Calculations with PBE0@PBE in GPAW 26.7.0 have given us the minimum direct gaps of 14 crystals that contain nitrogen, which are set out in the table below. Structural relaxation had already been carried out with PBEsol before these values were calculated. The mean atomic mass in the table is not a result of the calculations but follows directly from the formula.

```
crystal       structure  mean atomic mass (u)  minimum direct gap (eV)
GaN            wurtzite                    42                      3.9
Al3Ga2InN6         P3m1                    35                      3.0
ZrSi5N8             I-4                    25                      5.5
Si2N2O           Cmc2_1                    20                      7.3
GaN         zinc blende                    42                      3.7
GaAlN2           Pmc2_1                    31                      5.0
MgGa2GeN4           I-4                    37                      3.9
GaAlN2              R3m                    31                      4.7
Ca3AsN            Pm-3m                    42                      2.4
AlN            wurtzite                    20                      6.2
InBN2            Pmn2_1                    38                      2.9
YNbSN2            P-6m2                    48                      2.1
Ga3P2N               Cc                    48                      2.6
AlGa2BN4          P-42m                    29                      5.0
```

Among these crystals, Si2N2O has the largest minimum direct gap, at 7.3 eV, while YNbSN2 has the smallest, at 2.1 eV. As the minimum direct gap becomes larger, the mean atomic mass generally becomes lower, though a few crystals may depart from this pattern. Against this trend, GaN (wurtzite) combines a larger minimum direct gap than Al3Ga2InN6 (3.9 eV versus 3.0 eV) with a mean atomic mass that is higher (42 u versus 35 u).